## Effective hole mass, formation energy and effective electron mass for crystals that contain nitrogen

Below are the effective hole mass, formation energy and effective electron mass of 9 crystals that contain nitrogen. These were computed, not measured. We used LAK as run in VASP 6.6.1.

| crystal | structure | hole mass (mₑ) | formation energy (eV/atom) | electron mass (mₑ) |
|---|---|---|---|---|
| Ca2AuN | Heusler | 0.287 | −0.3253 | 0.189 |
| AlIn3B2N6 | Cm | 0.417 | −0.3038 | 0.223 |
| Sc2ZnSnN4 | Pm | 2.368 | −0.9630 | 0.224 |
| ZnSiN2 | P3m1 | 0.813 | −0.6096 | 0.273 |
| B2PN | P-4m2 | 0.290 | −0.3117 | 0.345 |
| YScGaN3 | P3m1 | 0.694 | −1.2923 | 0.410 |
| YSc2Ga2N5 | R3m | 0.726 | −1.2038 | 0.483 |
| Sc2Al2InN5 | R-3m | 0.691 | −1.2365 | 0.591 |
| YSc2In2N5 | R3m | 0.454 | −1.1691 | 0.612 |

We saw a tendency in the table. Where the formation energy was higher, the effective electron mass was mostly smaller. YSc2In2N5 went against this. Its formation energy was higher than that of YScGaN3 (−1.1691 eV/atom against −1.2923 eV/atom). Yet its effective electron mass was larger: 0.612 mₑ against 0.410 mₑ. Another case went against the trend. We compared B2PN with Sc2ZnSnN4. The formation energy was higher for B2PN (−0.3117 eV/atom against −0.9630 eV/atom). The effective electron mass of B2PN was larger than that of Sc2ZnSnN4, though (0.345 mₑ against 0.224 mₑ).

The results did not tell us which crystals can be made. Some of them exist only on paper.